Values of formation energy and volume per atom for 9 crystals that contain tin are given below. They were calculated with SIESTA at the optB88-vdW level. The mean atomic mass is not a calculated result. It follows from the formula.

| crystal | formation energy (eV/atom) | volume per atom (Å³) | mean atomic mass (u) |
|---|---|---|---|
| SnSb (I-4m2) | 0.0316 | 30.3 | 120 |
| ZrSnTe2S2 (P-6m2) | -0.5482 | 27.2 | 88 |
| ZnSnS2 (Imma) | -0.4773 | 24.9 | 62 |
| Ni2SnBi (P-3m1) | 0.0554 | 18.7 | 111 |
| Ni3Sn4 (C2/m) | -0.1183 | 18.6 | 93 |
| Ag2Pd3Sn (C2/m) | -0.2674 | 17.1 | 109 |
| MgGe2SnO5 (P3m1) | -1.5388 | 15.0 | 41 |
| Mn3SnO (P-4m2) | -0.3762 | 14.5 | 60 |
| Mn3SnN (P-4m2) | -0.2611 | 12.4 | 60 |

Crystals with a higher mean atomic mass mostly have a larger volume per atom as well. Ag2Pd3Sn and ZnSnS2 go against this tendency. Ag2Pd3Sn has the higher mean atomic mass of the two (109 u against 62 u). Yet its volume per atom is smaller: 17.1 Å³ against 24.9 Å³.